Overview of mean nearest-neighbour distance and band gap in crystals of space group Fm-3m

Each of the 11 crystals of space group Fm-3m in the table was calculated with PBEsol in Quantum ESPRESSO, and the columns give the resulting mean nearest-neighbour distance and band gap.

```
crystal,mean nearest-neighbour distance (Å),band gap (eV)
K2GaAuCl6,2.640,0.000
Cs2SBrF6,2.222,0.000
Ta3Mo,2.804,0.000
Ca2TiSiO6,1.960,2.494
Cs2GaAuCl6,2.670,0.000
VCr3,2.463,0.000
Rb2GaAuCl6,2.651,0.000
NiMoPb2O6,2.099,0.652
KGa3,3.022,0.000
Nb3Al,2.812,0.000
Ba2VGaO6,2.088,1.581
```

Where the mean nearest-neighbour distance is larger, the band gap is usually smaller. The largest mean nearest-neighbour distance in the table belongs to KGa3 (3.022 Å), the smallest to Ca2TiSiO6 (1.960 Å). It is not clear from calculations of this kind whether all of these crystals can be made. Some are known only on paper.